The density of states near the Fermi level, formation energy and volume per atom of 12 crystals of four elements are listed in the table below. All values were calculated with PBE in VASP.

| crystal | structure | DOS within 0.2 eV of the Fermi level (states/eV per atom) | formation energy (eV/atom) | volume per atom (Å³) |
|---|---|---|---|---|
| Sr2NbPO6 | P4/mmm | 0.093 | -2.4090 | 12.899 |
| BaCaCd2O4 | P4/mmm | 0.098 | -1.6794 | 16.725 |
| CaZrPN | R3m | 0.160 | -1.2747 | 16.965 |
| LuFeBiO | P4/nmm | 0.252 | -1.4969 | 18.845 |
| NbMn2AlS6 | R3 | 0.327 | -0.7684 | 18.128 |
| HgGeBiSb | R3m | 0.455 | 0.2073 | 35.299 |
| TiMoSi2Ge2 | C2 | 0.455 | -0.3403 | 14.819 |
| ZrHfPdP | P2_1/m | 0.689 | -0.9440 | 18.052 |
| Zr2Mo2Si3Ge | Pm | 0.760 | -0.3124 | 17.001 |
| Mg2Mn6CN | P4/mmm | 0.982 | -0.0863 | 11.512 |
| Fe2Ni3Pd2Ru | Pmm2 | 1.076 | 0.0549 | 12.786 |
| Cs2NbAsP | Immm | 1.437 | -0.0493 | 38.130 |

The volume per atom is largest for Cs2NbAsP (38.130 Å³) and smallest for Mg2Mn6CN (11.512 Å³). For the crystals considered here, formation energy and volume per atom vary largely independently of each other.